### Computed values of Fermi velocity and density of states near the Fermi level for crystals of space group Fm-3m

FLEUR calculations with PBE provided the Fermi velocity and density of states near the Fermi level of the 14 crystals of space group Fm-3m in the table. These calculations used structures relaxed in advance with PBEsol. The mean atomic mass is not a result of the calculations. It follows from the chemical formula.

\begin{tabular}{lrrr}
\hline
crystal & mean Fermi velocity (×10⁵ m/s) & DOS within 0.2 eV of the Fermi level (states/eV per atom) & mean atomic mass (u) \\
\hline
Mn3Ga & 1.5 & 1.233 & 58.63 \\
CrNi3 & 2.0 & 1.094 & 57.02 \\
Zr3Sn & 2.3 & 1.455 & 98.10 \\
Ru3Si & 2.4 & 1.287 & 82.82 \\
Ni3Pd & 2.5 & 1.559 & 70.62 \\
Fe3Pd & 2.5 & 0.951 & 68.49 \\
Fe3Pb & 3.3 & 0.855 & 93.68 \\
TiZn3 & 3.6 & 0.470 & 61.00 \\
Ni3Sn & 4.8 & 0.680 & 73.70 \\
Li3Ag & 7.6 & 0.373 & 32.17 \\
Li3Cd & 7.9 & 0.441 & 33.31 \\
Ag3Sn & 11.6 & 0.222 & 110.58 \\
Si3Sn & 11.7 & 0.598 & 50.74 \\
Cu3Sn & 12.4 & 0.211 & 77.34 \\
\hline
\end{tabular}

A higher density of states near the Fermi level tends to accompany a lower Fermi velocity, though not in every case. Contrary to this tendency, the Fermi velocity of Ni3Pd (2.5 ×10⁵ m/s) is higher than that of CrNi3 (2.0 ×10⁵ m/s), even though the density of states near the Fermi level of Ni3Pd (1.559 states/eV per atom) is higher than that of CrNi3 (1.094 states/eV per atom). In addition, Si3Sn has a higher density of states near the Fermi level than Li3Ag (0.598 states/eV per atom and 0.373 states/eV per atom, respectively) but a higher Fermi velocity (11.7 ×10⁵ m/s and 7.6 ×10⁵ m/s, respectively), which constitutes a further exception. The mean Fermi velocity is 8.6 ×10⁵ m/s for the 5 crystals that contain tin and 3.7 ×10⁵ m/s for the rest. The Fermi velocity is highest for Cu3Sn, at 12.4 ×10⁵ m/s, and lowest for Mn3Ga, at 1.5 ×10⁵ m/s.